Below are 10 crystals of two elements with their minimum optical phonon frequency and heat capacity at 300 K. The values were calculated with PET-OMAD-S, using UPET 0.3.1.

| crystal | structure | min. optical phonon at Γ (cm⁻¹) | isobaric heat capacity at 300 K (J/(K·mol of atoms)) |
|---|---|---|---|
| CuAu3 | Cu3Au type | 85.36 | 25.5 |
| NiS | NiAs type | 97.10 | 24.5 |
| Nb3Rh | Pm-3n | 107.36 | 24.3 |
| HfSe2 | P2_1/c | 58.06 | 24.0 |
| ZnNi | P4/mmm | 219.75 | 23.7 |
| NbMo3 | Cmmm | 107.64 | 23.4 |
| Al2Pt | antifluorite | 239.51 | 22.9 |
| TiAl | P4/mmm | 267.61 | 22.6 |
| Mo3Si | Pm-3n | 148.56 | 22.5 |
| MoSi2 | I4/mmm | 274.13 | 21.5 |

On the whole, the heat capacity at 300 K is lower where the minimum optical phonon frequency is higher. Compare NiS with HfSe2: minimum optical phonon frequency 97.10 cm⁻¹ against 58.06 cm⁻¹, heat capacity at 300 K 24.5 J/(K·mol of atoms) against 24.0 J/(K·mol of atoms). The minimum optical phonon frequency of NiS is higher, and still its heat capacity at 300 K is higher. For the 3 crystals that contain molybdenum, the heat capacity at 300 K averages 22.5 J/(K·mol of atoms). The remaining crystals average 23.9 J/(K·mol of atoms).